## Results table: outward shift of the neighbours and maximum shift of a host atom of point defects in crystals that contain germanium

The table below lists the outward shift of the neighbours and maximum shift of a host atom of 6 point defects in crystals that contain germanium, calculated with RPBE in VASP.

| crystal | crystal structure | defect | mean outward shift of neighbours (Å) | max. shift of a host atom (Å) |
|---|---|---|---|---|
| Si5Ge6Sn | Pmm2 | Si vacancy (site 1 of 3), cell of 23 atoms | -0.22 | 0.541 |
| Si2Ge | P3m1 | Ge vacancy (next to 4 Ge), cell of 47 atoms | -0.26 | 0.354 |
| SiGe5 | R3 | Ge vacancy (site 6 of 6), cell of 23 atoms | -0.30 | 0.323 |
| SiGe7 | P3m1 | Ge vacancy (site 1 of 7), cell of 31 atoms | -0.16 | 0.229 |
| SiGe | P3m1 | Ge vacancy (site 1 of 4), cell of 31 atoms | -0.06 | 0.203 |
| Ge7Sn | P3m1 | Ge-on-Sn antisite, +3% biaxial strain in the (0001) plane, cell of 32 atoms | -0.12 | 0.135 |

Maximum shift of a host atom ranges from 0.135 Å for the Ge-on-Sn antisite in Ge7Sn up to 0.541 Å for the Si vacancy in Si5Ge6Sn. Where maximum shift of a host atom is larger, outward shift of the neighbours is usually smaller. Against the tendency, the Si vacancy in Si5Ge6Sn shows a larger maximum shift of a host atom than the Ge vacancy in SiGe5 (0.541 Å vs. 0.323 Å), while its outward shift of the neighbours is larger (-0.22 Å vs. -0.30 Å).